The table below gives the defect formation energy and maximum shift of a host atom of 8 point defects in crystals that contain tungsten. All values come from PET-OMAD-S calculations carried out in UPET 0.3.1.

| crystal | crystal structure | defect | defect formation energy (eV) | max. shift of a host atom (Å) |
|---|---|---|---|---|
| TaNbW5Mo | R3m | W-on-Ta antisite, cell of 32 atoms | 0.172 | 0.0 |
| Al10WMo | P312 | W-on-Al antisite (site 3 of 5), cell of 36 atoms | 1.037 | 0.0 |
| W2Mo | P-3m1 | Mo-on-W antisite, cell of 27 atoms | -0.009 | 0.0 |
| WTeSe | – | Te vacancy, sheet, cell of 35 atoms | 1.956 | 0.2 |
| W2MoSi6 | C222 | Si-on-Mo antisite, cell of 36 atoms | 4.485 | 0.1 |
| TiPd2WSi4 | P4/mmm | Pd-on-W antisite, cell of 32 atoms | -0.017 | 0.0 |
| W | bcc | H interstitial, cell of 33 atoms | 0.795 | 0.1 |
| Nb5W2 | I4/mmm | W vacancy, cell of 34 atoms | 3.365 | 0.1 |

- On the whole, the maximum shift of a host atom grows with the defect formation energy, although the trend admits exceptions.
- One exception concerns the Si-on-Mo antisite in W2MoSi6 and the Te vacancy in WTeSe: the Si-on-Mo antisite in W2MoSi6 has the higher defect formation energy, 4.485 eV compared with 1.956 eV, but its maximum shift of a host atom, 0.1 Å, is smaller than the 0.2 Å of the Te vacancy in WTeSe.
- For the defect formation energy, the Si-on-Mo antisite in W2MoSi6 marks the upper end of the table at 4.485 eV, and the Pd-on-W antisite in TiPd2WSi4 marks the lower end at -0.017 eV.

Throughout, the defects are neutral, and the pure elements serve as the reference for the atoms that are exchanged.